Table of calculated density of states near the Fermi level, outward shift of the neighbours and defect formation energy: point defects in crystals that contain boron

Listed below are the density of states near the Fermi level, outward shift of the neighbours and defect formation energy of 9 point defects in crystals that contain boron, as calculated with PBE in VASP.

| crystal | crystal structure | defect | DOS within 0.4 eV of the Fermi level (states/eV per atom) | mean outward shift of neighbours (Å) | defect formation energy (eV) |
|---|---|---|---|---|---|
| Ti6Si2B | P-62m | B-on-Si antisite, cell of 27 atoms | 0.798 | -0.08 | 1.6 |
| HfTiB2 | P2_1/m | Ti vacancy, cell of 31 atoms | 0.558 | 0.06 | 4.7 |
| CoNiB2 | Amm2 | B vacancy (site 1 of 2), cell of 23 atoms | 0.489 | -0.03 | 0.6 |
| VB2 | P6/mmm | B vacancy, cell of 23 atoms | 0.378 | -0.04 | 0.9 |
| TiBeB | P-6m2 | Ti-on-Be antisite, cell of 24 atoms | 0.357 | 0.10 | 3.2 |
| ZnRuB4 | Pmm2 | B vacancy (site 2 of 2), cell of 23 atoms | 0.355 | -0.03 | 0.7 |
| NbWB4 | P-6m2 | Nb vacancy, cell of 47 atoms | 0.236 | -0.01 | 4.6 |
| LiGeB4 | Pmmm | B vacancy (site 2 of 2), cell of 23 atoms | 0.219 | 0.24 | 0.8 |
| B8PN7 | Cm | P-on-B antisite (site 4 of 8), cell of 48 atoms | 0.008 | 0.13 | 7.7 |

Across the table, a higher density of states near the Fermi level mostly coincides with a smaller outward shift of the neighbours. Counter to the trend, the Ti vacancy in HfTiB2 shows an outward shift of the neighbours of 0.06 Å, which is larger than the -0.03 Å found for the B vacancy in ZnRuB4, even though the Ti vacancy in HfTiB2 has the higher density of states near the Fermi level (0.558 states/eV per atom against 0.355 states/eV per atom). The Ti-on-Be antisite in TiBeB and the Nb vacancy in NbWB4 likewise run counter to the trend, since for the Ti-on-Be antisite in TiBeB a higher density of states near the Fermi level (0.357 states/eV per atom versus 0.236 states/eV per atom) is accompanied by a larger outward shift of the neighbours (0.10 Å versus -0.01 Å). The largest outward shift of the neighbours in the table is found for the B vacancy in LiGeB4 (0.24 Å), and the smallest outward shift of the neighbours for the B-on-Si antisite in Ti6Si2B (-0.08 Å). A similar density of states near the Fermi level does not imply a similar outward shift of the neighbours, as shown by the Ti-on-Be antisite in TiBeB (0.357 states/eV per atom, 0.10 Å) and the B vacancy in ZnRuB4 (0.355 states/eV per atom, -0.03 Å).

Neutral defects are assumed throughout, and atoms added or removed are taken from or given to the pure elements.